### Band gap and volume per atom of crystals that contain oxygen

Calculations with PBEsol in VASP were carried out for 9 crystals that contain oxygen, and the resulting band gap and volume per atom are collected in the table. The column with the mean atomic mass is derived from the formula, not from the calculated results.

| crystal | structure | band gap (eV) | mean atomic mass (u) | volume per atom (Å³) |
|---|---|---|---|---|
| In3Ag5O4 | C2/m | 0.000 | 78.98 | 18.5 |
| La2YAu3O6 | C2/m | 2.465 | 87.80 | 18.0 |
| Hf3O | R-3c | 0.000 | 137.87 | 16.7 |
| RbNbO3 | P4mm | 1.636 | 45.27 | 16.0 |
| AlInO2 | I4mm | 2.285 | 43.45 | 15.0 |
| Sc2O3 | P4_2/mcm | 0.458 | 27.58 | 12.9 |
| Na3LiO2 | Pn-3m | 2.380 | 17.98 | 12.8 |
| MgTi2PbO6 | I4mm | 2.019 | 42.32 | 12.8 |
| CrMoO6 | P4cc | 0.000 | 30.49 | 12.6 |

On the whole, volume per atom increases along with mean atomic mass: where the mean atomic mass is higher, the volume per atom is usually larger too. A counterexample is given by Hf3O and In3Ag5O4. Although Hf3O has the higher mean atomic mass (137.87 u against 78.98 u), a smaller volume per atom is obtained for it (16.7 Å³ against 18.5 Å³).

With PBEsol, calculated band gaps tend to come out smaller than the measured values.